### Net spin moment per atom and formation energy for a set of crystals of three elements

We report calculated net spin moment per atom and formation energy for 11 crystals of three elements. Calculations used PBE in GPAW. Unlike the other columns, the mean atomic mass follows from the chemical formula rather than from calculation.

```
crystal           structure  mean atomic mass (u)  net moment per atom (μB)  formation energy (eV/atom)
VMnB4                  Pmmm                 24.85                      0.27                     −0.4743
KCrH3      cubic perovskite                 18.82                      0.80                      0.0151
Ti2Co3Ag               R-3m                 63.40                      0.39                      0.0013
Cr2CuO4              spinel                 33.08                      0.71                     −1.5953
VWO5                   I4mm                 44.97                      0.04                     −2.0720
MnCrP                P4/nmm                 45.97                      0.73                     −0.4108
VCrO3                   R3c                 30.19                      0.00                     −2.0160
Fe2Co3Cu3              P4mm                 59.89                      1.27                      0.0868
AlMo4Se8                R3m                 80.20                      0.08                     −0.6392
CoCu2Se3              P-6m2                 70.49                      0.32                     −0.0371
NbCo6W                P-6m2                 78.79                      0.23                     −0.1446
```

- Among the listed crystals, net spin moment per atom is largest for Fe2Co3Cu3 (1.27 μB) and smallest for VCrO3 (0.00 μB).
- The data show a general trend of formation energy rising with net spin moment per atom.
- For Cr2CuO4 and NbCo6W the trend does not hold: Cr2CuO4 has the larger net spin moment per atom (0.71 μB, 0.23 μB for NbCo6W), and its formation energy of −1.5953 eV/atom is lower than the −0.1446 eV/atom of NbCo6W.
- Another exception concerns MnCrP and Ti2Co3Ag. Although MnCrP has the larger net spin moment per atom of the two (0.73 μB against 0.39 μB), the formation energy of MnCrP is lower (−0.4108 eV/atom against 0.0013 eV/atom).
- The net spin moment per atom averages 0.10 μB over the 3 entries that contain vanadium and 0.57 μB over all other entries.